# Computed values: density, transverse speed of sound and Young's modulus of crystals of two elements

Each row is one of 9 crystals of two elements. The density, transverse speed of sound and Young's modulus come from calculations with PBEsol. The program was VASP.

```json
[
  {"crystal": "BaLi", "structure": "CsCl type", "density (g/cm³)": 2.955, "transverse speed of sound (km/s)": 1.558, "Young's modulus (GPa)": 18},
  {"crystal": "LaCd", "structure": "CsCl type", "density (g/cm³)": 7.254, "transverse speed of sound (km/s)": 1.600, "Young's modulus (GPa)": 50},
  {"crystal": "BiSb3", "structure": "Fm-3m", "density (g/cm³)": 8.792, "transverse speed of sound (km/s)": 1.727, "Young's modulus (GPa)": 70},
  {"crystal": "Ag3Au", "structure": "P4/mmm", "density (g/cm³)": 12.950, "transverse speed of sound (km/s)": 1.640, "Young's modulus (GPa)": 96},
  {"crystal": "HfTa", "structure": "Cmmm", "density (g/cm³)": 15.552, "transverse speed of sound (km/s)": 1.543, "Young's modulus (GPa)": 103},
  {"crystal": "Ti3Hg", "structure": "Cu3Au type", "density (g/cm³)": 8.431, "transverse speed of sound (km/s)": 2.539, "Young's modulus (GPa)": 143},
  {"crystal": "PtMo3", "structure": "Pm-3n", "density (g/cm³)": 13.164, "transverse speed of sound (km/s)": 2.702, "Young's modulus (GPa)": 260},
  {"crystal": "NbP", "structure": "NiAs type", "density (g/cm³)": 6.534, "transverse speed of sound (km/s)": 4.173, "Young's modulus (GPa)": 290},
  {"crystal": "BeRh", "structure": "CsCl type", "density (g/cm³)": 8.902, "transverse speed of sound (km/s)": 3.585, "Young's modulus (GPa)": 294}
]
```

The highest Young's modulus belongs to BeRh, with 294 GPa. The lowest Young's modulus belongs to BaLi, with 18 GPa. Crystals with a higher Young's modulus tend to have a higher transverse speed of sound as well. The rule is not strict. Compare HfTa and LaCd. HfTa has the higher Young's modulus, 103 GPa against 50 GPa. But its transverse speed of sound, 1.543 km/s, is lower than the 1.600 km/s of LaCd.